### Crystals that contain indium, calculated band gaps

The band gaps below were calculated for 7 crystals that contain indium with PBE, using FLEUR. Structures were relaxed beforehand with PBEsol. Mean atomic mass comes from the formula, not from the calculations.

| crystal | mean atomic mass (u) | band gap (eV) |
|---|---|---|
| YSc2InN4 (Pmm2) | 44 | 0.748 |
| Al5InAg6O12 (P-31m) | 45 | 1.390 |
| ScInN2 (P4/nmm) | 47 | 0.492 |
| AlInP2 (P-4m2) | 51 | 1.633 |
| AlGaInAs3 (P3m1) | 73 | 0.229 |
| GaIn3Sb2As2 (Pmm2) | 101 | 0.000 |
| In3NiPd (P3m1) | 102 | 0.000 |

The 3 crystals that contain aluminium have a mean band gap of 1.084 eV. The others average 0.310 eV. The mean atomic mass is mostly lower where the band gap is larger. AlInP2 and YSc2InN4 break the pattern. The band gap of AlInP2 is larger (1.633 eV against 0.748 eV), but its mean atomic mass is higher (51 u against 44 u).